We calculated the lattice parameter a and maximum zone-centre phonon frequency without LO shift of 15 crystals of the Cu3Au type with PET-OMat-S, using UPET, and collect the results here.

```
crystal  a (Å)  max. phonon at Γ, no LO shift (cm⁻¹)
CoCu3     3.60                                251.66
Ni3Ru     3.60                                246.69
Mn3Si     3.60                                358.72
AlFe3     3.65                                347.63
GaFe3     3.66                                276.15
RhRu3     3.81                                169.04
InFe3     3.81                                248.22
VZn3      3.83                                249.55
NiPd3     3.85                                221.90
PdIr3     3.89                                201.18
TaRu3     3.90                                188.46
NbIr3     3.93                                159.77
CuAg3     4.03                                172.57
CuAu3     4.04                                151.77
Ag3Pt     4.08                                171.53
```

In general, crystals with a higher maximum zone-centre phonon frequency without LO shift have a smaller lattice parameter a, although the relation is only approximate. The trend does not hold for PdIr3 and RhRu3. With 201.18 cm⁻¹ against 169.04 cm⁻¹, PdIr3 has the higher maximum zone-centre phonon frequency without LO shift, and still its lattice parameter a, at 3.89 Å, is larger than that of RhRu3, at 3.81 Å. Comparing GaFe3 with Ni3Ru gives a further exception. The maximum zone-centre phonon frequency without LO shift is higher for GaFe3 (276.15 cm⁻¹ against 246.69 cm⁻¹), but the lattice parameter a of GaFe3 is larger (3.66 Å against 3.60 Å). Taking only the 3 crystals that contain iron, the mean maximum zone-centre phonon frequency without LO shift is 290.67 cm⁻¹. The remaining crystals average 211.90 cm⁻¹.